### A table of crystals that contain titanium with their density of states near the Fermi level and formation energy

The table lists 19 crystals that contain titanium with their density of states near the Fermi level and formation energy. All values were calculated with r2SCAN+D3(BJ) in the unnamed code.

| crystal | DOS within 0.2 eV of the Fermi level (states/eV per atom) | formation energy (eV/atom) |
|---|---|---|
| TiTaSi3Ge (C2) | 0.237 | -0.486 |
| TiNbSi3Ge (C2) | 0.239 | -0.531 |
| ZrTiSi2 (Pmn2_1) | 0.262 | -0.922 |
| TiV2C2 (R-3m) | 0.322 | -0.791 |
| ZrTiSi3Ge (C2) | 0.323 | -0.517 |
| TiSi2 (Fddd) | 0.336 | -0.592 |
| TiNbCN (P4/mmm) | 0.371 | -1.301 |
| HfTi3N4 (I4/mmm) | 0.402 | -1.985 |
| HfTiSi (R3m) | 0.407 | -0.228 |
| Ti2Sn (P6_3/mmc) | 0.452 | -0.416 |
| TiReS4 (P-6m2) | 0.472 | -0.949 |
| TiNbPC (P4/mmm) | 0.476 | -0.685 |
| Ti3TaSi4 (Pmmm) | 0.529 | -0.507 |
| TiNbSe (P4/nmm) | 0.564 | -0.874 |
| Ti6NO2 (P-31m) | 0.624 | -1.840 |
| TiMoN (I4_1md) | 0.642 | -0.956 |
| Y3Ti3Al2C2 (P4mm) | 0.657 | -0.425 |
| Ti2CuRu (P4mm) | 0.863 | -0.226 |
| Ti2CuRu (P4/mmm) | 0.899 | -0.428 |

The highest density of states near the Fermi level belongs to Ti2CuRu (P4/mmm), with 0.899 states/eV per atom. The lowest density of states near the Fermi level belongs to TiTaSi3Ge, with 0.237 states/eV per atom. Do not look for a pattern between density of states near the Fermi level and formation energy here. The table shows none. HfTi3N4 has a density of states near the Fermi level of 0.402 states/eV per atom, and HfTiSi one of 0.407 states/eV per atom. That is nearly the same. Yet the formation energy is -1.985 eV/atom for HfTi3N4 and -0.228 eV/atom for HfTiSi.

A calculation cannot show that a crystal can be made. Some of those listed exist only on paper.